## Calculated lattice parameter c and volume per atom for crystals of space group I4/mcm

Here you will find calculated values of the lattice parameter c and volume per atom for 7 crystals of space group I4/mcm. The calculations were done with BEEF-vdW in VASP. The mean atomic mass in the table is not a result of the calculations. It follows directly from the chemical formula.

| crystal | mean atomic mass (u) | c (Å) | volume per atom (Å³) |
|---|---|---|---|
| AlPt3 | 153 | 8.0236 | 15.32 |
| PbSe2 | 122 | 7.9520 | 28.60 |
| InTe | 121 | 7.3399 | 35.28 |
| RuSn2 | 113 | 5.8165 | 20.33 |
| PbS2 | 90 | 7.6740 | 24.77 |
| AlPd3 | 87 | 8.2204 | 15.26 |
| SrRuO3 | 47 | 8.1177 | 12.65 |

As a general tendency, the lattice parameter c is smaller where the volume per atom is larger. Not every pair follows the trend. PbSe2, whose volume per atom is larger than that of RuSn2 (28.60 Å³ versus 20.33 Å³), has a lattice parameter c of 7.9520 Å, which is larger than the 5.8165 Å found for RuSn2. InTe has the largest volume per atom in this set, 35.28 Å³, while SrRuO3 has the smallest, 12.65 Å³.